**Calculated formation energy and volume per atom of crystals of three elements**

The table below lists the formation energy and volume per atom of 11 crystals of three elements, all calculated with MACE-MPA-0 in MACE 0.3.16.

| crystal | structure | formation energy (eV/atom) | volume per atom (Å³) |
|---|---|---|---|
| MgSnO3 | Pnma | -2.1713 | 11.36 |
| NaHO | Pbcm | -1.4445 | 10.44 |
| BiSbO3 | R-3 | -1.3641 | 16.95 |
| Hf3Ta5C8 | R-3m | -0.8357 | 11.58 |
| LaLuB8 | Pmc2_1 | -0.5658 | 10.47 |
| Co2RuSi6 | P-3m1 | -0.4058 | 13.69 |
| CrCoAs2 | Pmc2_1 | -0.2069 | 14.25 |
| NbW2Mo3 | Amm2 | -0.0513 | 16.18 |
| MgCu2Si | P6_3/mmc | -0.0413 | 14.36 |
| In2Ni3Au2 | Cm | -0.0313 | 17.06 |
| Ge2SnC | R3m | 0.4346 | 19.52 |

Ge2SnC has the highest formation energy in the table, 0.4346 eV/atom, and MgSnO3 the lowest formation energy, -2.1713 eV/atom. As a loose trend, the formation energy is higher in those crystals whose volume per atom is larger.

One pair that breaks the pattern is BiSbO3 and Co2RuSi6. Although BiSbO3 has a larger volume per atom (16.95 Å³, compared with 13.69 Å³ for Co2RuSi6), its formation energy is lower (-1.3641 eV/atom, compared with -0.4058 eV/atom). MgSnO3 and Hf3Ta5C8 have almost the same volume per atom, 11.36 Å³ and 11.58 Å³, yet their formation energy differs clearly: -2.1713 eV/atom against -0.8357 eV/atom.